None of the numbers below were measured. The mean nearest-neighbour distance and density of these 14 crystals that contain bismuth were calculated with MACE-MPA-0 in MACE 0.3.16.

| crystal | structure | mean nearest-neighbour distance (Å) | density (g/cm³) |
|---|---|---|---|
| SrBi3 | Cu3Au type | 3.5928 | 9.046 |
| KBi2 | cubic Laves | 3.5882 | 6.869 |
| CaBi3 | Cu3Au type | 3.5422 | 8.811 |
| LaAuBiSb | Pmm2 | 3.1250 | 10.011 |
| BaReBiSb | I4/mmm | 3.0328 | 9.139 |
| Li2AgBi | F-43m | 2.9559 | 6.906 |
| Ni4Bi3Sb | P-3m1 | 2.6561 | 10.505 |
| SrTiNi2Bi2 | R3m | 2.6134 | 7.956 |
| Bi4AsBrO4 | C2/m | 2.4559 | 8.754 |
| Ba2ScBiO6 | R-3 | 2.2691 | 6.782 |
| LiBiO3 | C2/c | 2.1054 | 6.237 |
| KTi2BiO6 | I-42m | 2.0942 | 6.094 |
| LaScAlBiO6 | R3 | 2.0472 | 6.436 |
| Mg2BiSb3O12 | Cmm2 | 2.0195 | 6.265 |

Of all the crystals here, Ni4Bi3Sb has the highest density (10.505 g/cm³) and KTi2BiO6 the lowest (6.094 g/cm³). There is a clear tendency here for a higher density to come with a larger mean nearest-neighbour distance. The trend does not hold for Ni4Bi3Sb and KBi2. With 10.505 g/cm³ against 6.869 g/cm³, Ni4Bi3Sb is the one whose density is higher, but its mean nearest-neighbour distance is smaller (2.6561 Å against 3.5882 Å). The density barely differs between Li2AgBi (6.906 g/cm³) and Ba2ScBiO6 (6.782 g/cm³), but the mean nearest-neighbour distance clearly does, at 2.9559 Å and 2.2691 Å.